### Poisson's ratio and shear modulus of crystals of space group Cm

Below are the Poisson's ratio and shear modulus of 15 crystals of space group Cm. Each value comes from a PET-OMat-S+D3(BJ) calculation carried out in UPET.

```
crystal        Poisson's ratio  shear modulus (GPa)
Na4SeS5                  0.319                12.49
MgMnSe2                  0.380                13.32
Bi6Te3Se2S4              0.277                14.30
Bi2Sb2TeSe3S2            0.280                16.97
Bi2Sb2Te3Se3             0.274                17.21
BeCd5SeS5                0.360                18.49
InBiS3                   0.279                19.95
Al3In3Bi3AsP2            0.288                24.58
Al2InSb2As               0.290                26.49
Zr2Hf3SeS9               0.221                28.09
MoTeSe                   0.251                32.39
Al3SbAsP                 0.277                36.57
W5Se4S6                  0.230                37.84
Ga2AsP                   0.252                44.11
NaLiAlCoO4               0.222                97.15
```

- The shear modulus ranges from 12.49 GPa for Na4SeS5 up to 97.15 GPa for NaLiAlCoO4.
- The shear modulus and the Poisson's ratio largely run against each other: a higher shear modulus usually comes with a lower Poisson's ratio.
- Al2InSb2As and Bi6Te3Se2S4 provide a counterexample. The shear modulus of Al2InSb2As is higher (26.49 GPa against 14.30 GPa), but the Poisson's ratio of Al2InSb2As is higher (0.290 against 0.277).
- The mean shear modulus is 46.20 GPa for the 4 crystals that contain aluminium and 23.20 GPa for those that do not.